The table lists volume per atom and density for 16 crystals that contain arsenic, calculated with PBEsol in the unnamed code. The formula alone fixes the mean atomic mass, so no calculation enters that column.

```
crystal        structure  volume per atom (Å³)  density (g/cm³)  mean atomic mass (u)
SrSiAs                R3                  25.1             4.20                    64
B2AsP              P-4m2                  12.5             4.23                    32
Al2Ga3InAs4P2         Cm                  22.7             4.51                    62
Al2GaIn3As3P3         Cm                  24.0             4.52                    65
Al5In3As8             Cm                  24.7             4.54                    67
Al3Ga2InAs6           P1                  23.6             4.61                    65
AlInAs2           Pmc2_1                  25.3             4.79                    73
Al2InB3As6            Cm                  18.8             4.79                    54
Ga8As4P3N            R3m                  20.1             4.98                    60
In4AsP3            P-43m                  26.0             5.00                    78
Al2In3Sb4As         Imm2                  30.9             5.16                    96
In5AsP2N2             Cm                  21.3             5.75                    74
Ga3AlAs4           Pm-3m                  18.5             6.01                    67
Zn2Pb2As3P           R3m                  25.4             6.54                   100
Nb3V3As2             R32                  14.7             8.23                    73
RhAsTe             P2_13                  19.4             8.72                   102
```

Sorting by density roughly sorts by mean atomic mass too: the higher the density, the higher the mean atomic mass, on the whole. Compare Ga8As4P3N with Al5In3As8: the density of Ga8As4P3N is higher at 4.98 g/cm³ (against 4.54 g/cm³), but its mean atomic mass of 60 u is lower than the 67 u of Al5In3As8. Al5In3As8 has the heavier atoms but is still less dense than Ga8As4P3N. Its atoms take up more room, 24.7 Å³ against 20.1 Å³. Density is mean atomic mass over volume per atom, so the larger volume accounts for the difference. At the top in density stands RhAsTe with 8.72 g/cm³, at the bottom SrSiAs with 4.20 g/cm³.